**Data brief: mean nearest-neighbour distance, maximum zone-centre phonon frequency without LO shift and formation energy of crystals of space group P-3m1**

Below are 9 crystals of space group P-3m1 with their mean nearest-neighbour distance, maximum zone-centre phonon frequency without LO shift and formation energy. All values were calculated with PBE using the unnamed plane-wave code.

```
crystal     mean nearest-neighbour distance (Å)  max. phonon at Γ, no LO shift (cm⁻¹)  formation energy (eV/atom)
BaSr2Sn3O9                                2.223                                   749                     -2.1537
SrCd2P2                                   2.753                                   243                     -0.6205
SrCd2As2                                  2.843                                   156                     -0.6351
Sr3CaNb2O9                                2.134                                   833                     -2.9127
CdSnPb4Te6                                3.210                                   123                     -0.3668
Ta2W                                      2.809                                   162                     -0.0520
SrCd2Sb2                                  3.015                                   129                     -0.5174
V2Au4O7                                   1.980                                   881                     -0.7852
Sn3TeS2                                   2.980                                   210                     -0.3554
```

As a tendency, a higher maximum zone-centre phonon frequency without LO shift goes with a smaller mean nearest-neighbour distance. Compare Sn3TeS2 with SrCd2As2: the maximum zone-centre phonon frequency without LO shift is 210 cm⁻¹ against 156 cm⁻¹, so higher for Sn3TeS2, while the mean nearest-neighbour distance of Sn3TeS2 is larger, 2.980 Å against 2.843 Å. Along the series SrCd2P2 243 cm⁻¹, SrCd2As2 156 cm⁻¹, SrCd2Sb2 129 cm⁻¹, where one element moves down its group, the maximum zone-centre phonon frequency without LO shift falls at every step.